Calculations with PBEsol, run in FLEUR MaX-R8.1, gave the band gaps of 8 crystals that contain magnesium, which are listed in the table. The column for mean atomic mass was filled in from the formulas, not from the calculations.

| crystal | structure | mean atomic mass (u) | band gap (eV) |
|---|---|---|---|
| LaMg2Mn | P4/mmm | 60.6 | 0.000 |
| BaMgS2 | P4/mmm | 56.4 | 0.815 |
| MgMn6Sn6 | P6/mmm | 82.0 | 0.000 |
| LiMgAuSn | F-43m | 86.7 | 0.000 |
| ScAlMgO4 | R3m | 22.9 | 4.255 |
| MgCd | R-3m | 68.4 | 0.000 |
| KMgAs | P4/nmm | 46.1 | 1.213 |
| Mg3Br4F2 | I4/mmm | 47.8 | 3.311 |

Across the table, the mean atomic mass was generally lower for crystals whose band gap was larger. Against this tendency, Mg3Br4F2 had a larger band gap than KMgAs (3.311 eV against 1.213 eV) but a mean atomic mass that was higher (47.8 u against 46.1 u).